**Outward shift of the neighbours and defect formation energy for point defects in crystals that contain tantalum**

Below are the outward shift of the neighbours and defect formation energy of 16 point defects in crystals that contain tantalum, each obtained from a PET-MAD-S 1.6 calculation in UPET.

| crystal | crystal structure | defect | mean outward shift of neighbours (Å) | defect formation energy (eV) |
|---|---|---|---|---|
| TaC | P6_3mc | C vacancy (site 3 of 3), cell of 35 atoms | -0.2 | 1.6 |
| TaSi2 | P6_222 | Ta vacancy, cell of 26 atoms | 0.0 | 2.3 |
| TaAs2 | C2/m | Ta vacancy, cell of 35 atoms | 0.0 | 2.3 |
| TaPbS2 | P6_3/mmc | S vacancy, cell of 31 atoms | 0.0 | 3.6 |
| Ti3TaAl8 | Cm | Al vacancy (site 1 of 5), cell of 23 atoms | 0.0 | 1.7 |
| Ta5As4 | I4/m | As vacancy, cell of 26 atoms | 0.0 | 3.5 |
| TaN | WC type | N vacancy, cell of 35 atoms | 0.0 | 3.4 |
| TaW2 | Fmmm | Ta-on-W antisite, cell of 36 atoms | 0.0 | 0.0 |
| TiTa2NbC4 | R3m | Ta vacancy (site 2 of 2), cell of 31 atoms | 0.0 | 4.5 |
| Ta3NbC4 | I4/mmm | C vacancy (next to 1 Nb and 5 Ta), cell of 31 atoms | 0.0 | 0.6 |
| Zr2TaGe2 | P4/mbm | Ge-on-Zr antisite, cell of 40 atoms | 0.0 | 3.4 |
| TaGe2 | P6_222 | Ge-on-Ta antisite, cell of 27 atoms | 0.0 | 3.7 |
| Zr3TaC4 | R-3m | Zr vacancy (site 2 of 2), cell of 31 atoms | 0.1 | 9.0 |
| TiTa3Nb2C3 | Cm | Ta vacancy (site 3 of 3), cell of 26 atoms | 0.1 | 4.6 |
| TaNbC | P3m1 | Nb vacancy, cell of 26 atoms | 0.1 | 4.6 |
| Zr2HfTaS8 | – | Zr vacancy (site 1 of 2), sheet, cell of 23 atoms | 0.1 | 7.6 |

Where the defect formation energy is higher, the outward shift of the neighbours is usually larger too. The C vacancy in TaC has a higher defect formation energy than the Ta-on-W antisite in TaW2 (1.6 eV against 0.0 eV). Its outward shift of the neighbours is nevertheless smaller: -0.2 Å against 0.0 Å. Mean defect formation energy: 6.7 eV for the 3 crystals that contain zirconium, 2.8 eV for the rest. The highest defect formation energy belongs to the Zr vacancy in Zr3TaC4, at 9.0 eV. The lowest defect formation energy belongs to the Ta-on-W antisite in TaW2, at 0.0 eV.

Defect energies are for neutral defects and for atoms exchanged with the pure elements.